This table lists the minimum direct gap and mean nearest-neighbour distance of 12 crystals that contain silicon, calculated with PBE in GPAW.

| crystal | minimum direct gap (eV) | mean nearest-neighbour distance (Å) |
|---|---|---|
| MgSiN2 (Pna2_1) | 4.4 | 1.840 |
| Si4PbC5 (P3m1) | 1.0 | 1.918 |
| Si3Ge (Cmcm) | 0.6 | 2.390 |
| Si2P2O (Cmc2_1) | 1.7 | 1.904 |
| PtSiS (P2_13) | 1.5 | 2.295 |
| Zr2SiGeO8 (I-4) | 4.1 | 1.807 |
| SiC3O8 (P3m1) | 2.1 | 1.311 |
| SiGe4 (C2/m) | 0.3 | 2.445 |
| HfSiN2O (Cm) | 3.1 | 1.789 |
| SiC2 (P-3m1) | 2.1 | 1.639 |
| HfSi3O8 (P3) | 5.0 | 1.660 |
| Si3Ge (R3) | 0.6 | 2.380 |

The largest mean nearest-neighbour distance in the table belongs to SiGe4, at 2.445 Å, and the smallest mean nearest-neighbour distance belongs to SiC3O8, at 1.311 Å. On the whole, a larger minimum direct gap goes along with a smaller mean nearest-neighbour distance in this table. Not every pair fits. The minimum direct gap of MgSiN2 is larger than that of SiC3O8 (4.4 eV against 2.1 eV), and still the mean nearest-neighbour distance of MgSiN2 is larger (1.840 Å against 1.311 Å).